Calculations with LDA in VASP gave the formation energy, density and mean nearest-neighbour distance of 9 crystals of space group Pmn2_1 shown in the table.

| crystal | formation energy (eV/atom) | density (g/cm³) | mean nearest-neighbour distance (Å) |
|---|---|---|---|
| SiGeO4 | -2.60 | 5.4 | 1.803 |
| SiPbO4 | -1.97 | 7.9 | 1.881 |
| InHO2 | -1.76 | 6.4 | 1.433 |
| GaAlN2 | -1.27 | 4.8 | 1.896 |
| Hf2Ni2SiGe | -0.90 | 11.2 | 2.445 |
| Lu2SiGe | -0.89 | 9.6 | 2.662 |
| BaZrGe2 | -0.61 | 6.7 | 2.763 |
| CoNiSiGe | -0.51 | 7.6 | 2.263 |
| WSe2 | -0.49 | 9.4 | 2.526 |

Mean nearest-neighbour distance: maximum 2.763 Å for BaZrGe2, minimum 1.433 Å for InHO2. The data show a general tendency for mean nearest-neighbour distance to increase as formation energy increases. CoNiSiGe and Lu2SiGe do not follow this tendency. The formation energy of CoNiSiGe is higher (-0.51 eV/atom vs. -0.89 eV/atom), yet its mean nearest-neighbour distance is smaller than that of Lu2SiGe (2.263 Å vs. 2.662 Å). With LDA, calculated volumes are typically a little too small and densities a little too large.